**Densities of states near the Fermi level for crystals that contain copper: calculated values**

For 6 crystals that contain copper, we calculated densities of states near the Fermi level with SG4 as implemented in VASP, and the results are collected below. The mean atomic mass column is not a result of the calculations but follows from the formula.

```
crystal    structure  mean atomic mass (u)  DOS within 0.2 eV of the Fermi level (states/eV per atom)
Al3CoNiCu       Amm2                  43.7                                                      0.487
Al3NiCuRu       Amm2                  50.7                                                      0.530
Al3NiCuRh       Amm2                  51.0                                                      0.363
SrCu2Ge2      I4/mmm                  72.0                                                      0.314
In2Cu2Au        P3m1                 110.7                                                      0.258
CuAu7          Fm-3m                 180.3                                                      0.314
```

For the density of states near the Fermi level, the extremes are Al3NiCuRu (0.530 states/eV per atom) and In2Cu2Au (0.258 states/eV per atom). The mean atomic mass and the density of states near the Fermi level tend to move in opposite directions: where the mean atomic mass is higher, the density of states near the Fermi level is mostly lower. The tendency does not hold for Al3NiCuRu compared with Al3CoNiCu. Although the mean atomic mass of Al3NiCuRu is higher, at 50.7 u against 43.7 u, its density of states near the Fermi level of 0.530 states/eV per atom is higher than the 0.487 states/eV per atom of Al3CoNiCu.